Volume per atom, longitudinal speed of sound, Young's modulus and transverse speed of sound of crystals of space group Pm-3m

Values of volume per atom, longitudinal speed of sound, Young's modulus and transverse speed of sound were computed with PBEsol in the unnamed plane-wave code for 7 crystals of space group Pm-3m. They are listed below.

```
crystal   volume per atom (Å³)  longitudinal speed of sound (km/s)  Young's modulus (GPa)  transverse speed of sound (km/s)
Cd8CuPt3                20.737                                3.18                   35.2                             1.090
CdPb3S4                 24.269                                3.78                   81.4                             2.072
La3InO                  25.187                                4.18                  101.0                             2.346
La4SeS3                 25.187                                4.87                  108.8                             2.646
Sr3PbO4                 16.910                                5.06                  136.4                             2.869
Th3YN4                  16.306                                5.44                  249.2                             3.017
VBe3O4                   7.279                                9.59                  282.0                             5.189
```

There is a tendency for the volume per atom to be smaller in crystals whose Young's modulus is higher. This does not hold for La4SeS3 and Cd8CuPt3: La4SeS3 has the higher Young's modulus of the two, 108.8 GPa compared with 35.2 GPa, while its volume per atom of 25.187 Å³ is larger than the 20.737 Å³ of Cd8CuPt3.